Computed formation energy, volume per atom and minimum direct gap for a set of crystals of space group P-4m2 that contain phosphorus

For 6 crystals of space group P-4m2 that contain phosphorus, the formation energy, volume per atom and minimum direct gap listed here were calculated with r2SCAN+rVV10, using VASP 6.6.1. The mean atomic mass in the table is not a result of the calculations but follows from the formula.

\begin{tabular}{lrrrr}
\hline
crystal & formation energy (eV/atom) & volume per atom (Å³) & minimum direct gap (eV) & mean atomic mass (u) \\
\hline
Al2AsP & -0.6627 & 21.518 & 1.731 & 40 \\
AlBP2 & -0.3396 & 15.765 & 1.002 & 25 \\
GaBP2 & -0.2740 & 15.552 & 0.954 & 36 \\
Al2SbP & -0.3994 & 24.519 & 0.893 & 52 \\
InBP2 & -0.0215 & 17.693 & 0.666 & 47 \\
Ga2SbP & -0.2751 & 24.053 & 0.457 & 73 \\
\hline
\end{tabular}

Broadly, the mean atomic mass and the volume per atom move in the same direction: the higher the one, the larger the other, with some exceptions. An exception appears with GaBP2 and AlBP2. Although GaBP2 has the higher mean atomic mass (36 u against 25 u), its volume per atom of 15.552 Å³ is smaller than the 15.765 Å³ of AlBP2. Down the series AlBP2 15.765 Å³, GaBP2 15.552 Å³, InBP2 17.693 Å³, the volume per atom neither rises nor falls all the way.